All entries in the table come from PBE calculations in VASP 6.6.1 and give the minimum direct gap, surface energy and ionisation energy of 10 films that contain magnesium.

```
crystal             crystal structure    film  minimum direct gap (eV)  surface energy (J/m²)  ionisation energy (eV)
MgZrN2(10-10)                    R-3m   4.7 Å                     0.39                  2.349                     3.6
MgZn3O4(11-20)                   R-3m   6.1 Å                     0.46                  1.466                     5.1
Mg2AsI(11-20)                     R3m   8.9 Å                     1.42                  0.251                     5.1
MgZn2CdTe4(010)                    Cm   9.0 Å                     1.77                  0.229                     5.4
MgGeN2(010)                    Pna2_1  16.6 Å                     2.16                  1.624                     5.5
MgCd2O3(11-20)                   P3m1   3.5 Å                     1.79                  0.659                     5.6
MgZn2HgO4(11-20)                 P3m1   6.7 Å                     1.02                  0.648                     5.7
Mg2Cd2TeSe3(11-20)               P3m1   8.8 Å                     1.89                  0.259                     5.9
MgZn4SeS4(11-20)                  R3m   7.8 Å                     2.56                  0.339                     6.2
MgGeO3(001)                      C2/c   7.7 Å                     1.79                  1.231                     6.4
```

- Crystals with a higher ionisation energy tend to have a larger minimum direct gap as well.
- Exceptions exist. One is MgGeO3(001), whose ionisation energy of 6.4 eV is higher than the 5.5 eV of MgGeN2(010), while its minimum direct gap of 1.79 eV is smaller than the 2.16 eV of MgGeN2(010).
- MgZn2HgO4(11-20) and MgZn2CdTe4(010) likewise deviate from the trend. With 5.7 eV, the ionisation energy of MgZn2HgO4(11-20) is higher than the 5.4 eV of MgZn2CdTe4(010), but the minimum direct gap of MgZn2HgO4(11-20) is smaller: 1.02 eV against 1.77 eV.
- The largest minimum direct gap in the table belongs to MgZn4SeS4(11-20) (2.56 eV), the smallest minimum direct gap to MgZrN2(10-10) (0.39 eV).